We begin with a table of 6 films with (010) faces and their maximum atomic spin moment, density of states near the Fermi level and work function. The values come from calculations with PBEsol, carried out in GPAW. The crystal structures were relaxed beforehand with PBE, a different method from the one used for these values.

| crystal | crystal structure | film | max. spin moment of an atom (μB) | DOS within 0.2 eV of the Fermi level (states/eV per atom) | work function (eV) |
|---|---|---|---|---|---|
| MgCu2O3(010) | Pmmn | 9.5 Å | 0.306 | 0.474 | 5.5 |
| TaVSe4(010) | Cmmm | 8.9 Å | 1.593 | 0.718 | 5.1 |
| Fe3Co(010) | Cmmm | 8.1 Å | 2.671 | 0.919 | 4.2 |
| FeCo(010) | – | 10 Å, Fe at the surface | 2.828 | 0.920 | 5.0 |
| Fe3Co5W2(010) | – | 10 Å, W at the surface | 2.653 | 1.239 | 4.9 |
| Co2Rh(010) | Immm | 3.6 Å | 1.934 | 1.538 | 4.6 |

The work function of MgCu2O3(010), 5.5 eV, is the largest in the table, while that of Fe3Co(010), 4.2 eV, is the smallest. Crystals with a larger work function tend to have a lower density of states near the Fermi level. The tendency is not without exceptions. Compare Fe3Co5W2(010) with Fe3Co(010): the work function of Fe3Co5W2(010), 4.9 eV, is larger than the 4.2 eV of Fe3Co(010), and yet the density of states near the Fermi level of Fe3Co5W2(010), 1.239 states/eV per atom, is higher than that of Fe3Co(010), 0.919 states/eV per atom.